Band gaps across crystals of three elements

We calculate the band gaps of 17 crystals of three elements with G0W0@PBEsol, running VASP, and collect the results in this table. The crystal structures come from an earlier relaxation with r2SCAN. The mean atomic mass does not come from the calculations. It follows directly from the formula.

\begin{tabular}{lrrr}
\hline
crystal & structure & mean atomic mass (u) & band gap (eV) \\
\hline
WMoN2 & P-6m2 & 76.95 & 0.00 \\
MgAuSb & half-Heusler & 114.35 & 0.00 \\
SnCN2 & R-3m & 39.68 & 0.92 \\
GaBAs2 & P-4m2 & 57.59 & 1.04 \\
TaIrSi & half-Heusler & 133.75 & 1.12 \\
TaIrSn & half-Heusler & 163.96 & 1.27 \\
InBN2 & P-4m2 & 38.41 & 1.57 \\
HfSnS4 & P-4m2 & 70.91 & 1.98 \\
Si3Sn3N8 & Cc & 39.46 & 2.61 \\
ScIn3O6 & R3 & 48.54 & 3.42 \\
ZrTi3O8 & P-4m2 & 30.23 & 3.69 \\
Li2TiO3 & C2/c & 18.29 & 4.33 \\
Li3PS4 & I-42m & 22.50 & 4.66 \\
ScGa3O6 & R3 & 35.01 & 5.10 \\
RbO3F & R3m & 30.49 & 5.50 \\
NaLiH2 & P4/mmm & 7.99 & 5.64 \\
ScAlO3 & C2/c & 23.99 & 6.43 \\
\hline
\end{tabular}

Averaged over the 6 crystals that contain oxygen, the band gap comes to 4.75 eV. The other crystals give a mean of 1.89 eV. A higher mean atomic mass generally goes with a smaller band gap in this table. TaIrSn breaks the pattern relative to WMoN2. Its mean atomic mass is higher (163.96 u against 76.95 u), while its band gap is larger (1.27 eV against 0.00 eV).